For each of 18 elemental crystals, the transverse speed of sound and mean nearest-neighbour distance were calculated with PBEsol using SIESTA and are given in the table below.

```
crystal        transverse speed of sound (km/s)  mean nearest-neighbour distance (Å)
Ge (Ia-3)                                   2.6                                 2.47
Si (I4_1/amd)                               4.1                                 2.49
C (diamond)                                12.1                                 1.55
Ti (fcc)                                    2.5                                 2.87
W (bcc)                                     2.9                                 2.74
Li (hcp)                                    3.6                                 3.03
Si (diamond)                                5.1                                 2.36
Ag (hcp)                                    1.8                                 2.88
Hf (fcc)                                    1.9                                 3.12
Pb (hcp)                                    1.0                                 3.46
Ta (bcc)                                    2.0                                 2.84
Sn (diamond)                                2.0                                 2.84
Si (Cmcm)                                   4.6                                 2.35
Cr (bcc)                                    4.4                                 2.44
Si (I4/mmm)                                 4.5                                 2.35
Si (Ia-3)                                   4.8                                 2.35
Mg (fcc)                                    3.1                                 3.17
Al (P6_3/mmc)                               3.4                                 2.84
```

As a rule, the mean nearest-neighbour distance is smaller for the crystals whose transverse speed of sound is higher. One exception is Mg against Ta: Mg has the higher transverse speed of sound (3.1 km/s against 2.0 km/s), yet its mean nearest-neighbour distance is larger (3.17 Å against 2.84 Å). The comparison of Li with Ge gives another exception. The values of transverse speed of sound are 3.6 km/s for Li and 2.6 km/s for Ge, and those of mean nearest-neighbour distance are 3.03 Å and 2.47 Å. The transverse speed of sound of Li is thus higher, while its mean nearest-neighbour distance is larger. C has the highest transverse speed of sound in the table, 12.1 km/s, and Pb the lowest, 1.0 km/s.